This section collects band gap and formation energy for 14 crystals that contain sulfur. The values are results of PBE calculations carried out with GPAW 26.7.0. The mean atomic mass listed in the table is not a calculated result. It follows directly from the chemical formula. With PBE, calculated band gaps tend to be smaller than the measured values.

```
crystal,structure,band gap (eV),formation energy (eV/atom),mean atomic mass (u)
Se3S5,I4/mmm,0.000,0.4416,50
TlAgTeS,P1,0.000,-0.1293,118
SnS,zinc blende,0.147,-0.1760,75
Ge6Se5S,C2/m,0.000,-0.2176,72
Sn4Te3S5,R3m,0.000,-0.2479,85
HgPbSeS,Pmm2,0.000,-0.2722,130
Zn3HgTeSe2S,Pm,0.000,-0.5002,89
Zn5Se2S3,Imm2,0.000,-0.5103,58
Mn2SeS,C222,1.121,-0.5273,55
K4SeS4,P-43m,1.395,-0.6956,40
K3SbS4,Cmc2_1,2.147,-0.9110,46
K3PS4,I-42m,2.544,-0.9114,35
Mg3ZnS4,Cmmm,1.241,-1.2038,33
WSO6,P4mm,1.365,-1.2402,39
```

Among these crystals, Se3S5 has the highest formation energy (0.4416 eV/atom), while WSO6 has the lowest (−1.2402 eV/atom). When the crystals are compared pairwise, the one with the higher formation energy mostly has the smaller band gap. An exception is found in SnS and Zn3HgTeSe2S. The formation energy is −0.1760 eV/atom for SnS and −0.5002 eV/atom for Zn3HgTeSe2S, so SnS has the higher formation energy, while its band gap, 0.147 eV, is larger than that of Zn3HgTeSe2S, 0.000 eV. The mean formation energy is −0.4167 eV/atom for the crystals outside the group of 3 that contain potassium, and −0.8393 eV/atom within that group.